### Results for crystals that contain calcium: density, formation energy, minimum direct gap and volume per atom

I computed the density, formation energy, minimum direct gap and volume per atom of 12 crystals that contain calcium at the r2SCAN level with the unnamed code, and the table below summarizes the values.

```
crystal       structure  density (g/cm³)  formation energy (eV/atom)  minimum direct gap (eV)  volume per atom (Å³)
Ca2ZrTiO6          I4/m            4.308                     −3.4708                      3.4                  12.2
CaHf2PbO6          Imm2            8.685                     −3.1844                      4.0                  13.4
CaZr2PbO6          Pmm2            6.065                     −3.0879                      3.8                  14.4
Cs2Ca2Br3Cl3       Pmm2            3.336                     −2.4893                      5.4                  34.4
Ca5Br8Cl2          P4/n            3.647                     −2.4552                      5.0                  27.6
CaSO4              Cmcm            2.967                     −2.3987                      7.4                  12.7
CaZnO2            P-4m2            4.406                     −2.2734                      2.4                  13.0
CaSeO4             Cmcm            3.635                     −1.8113                      5.1                  13.9
Ca4BiSbO           I4mm            4.609                     −1.7956                      1.5                  26.1
CaZnBiF          P4/nmm            6.642                     −1.7735                      0.5                  20.8
CaCdGeP2         P6_3mc            4.087                     −0.5206                      0.2                  23.3
KCaLuH6           P-6m2            4.042                     −0.4487                      2.5                  11.9
```

I could not identify a clear trend linking the volumes per atom to the densities in this set. I obtain the density as the mean atomic mass (in u) over the volume per atom (in Å³), times 1.6605 to convert to g/cm³. I obtain the largest volume per atom for Cs2Ca2Br3Cl3, with 34.4 Å³, and the smallest for KCaLuH6, with 11.9 Å³.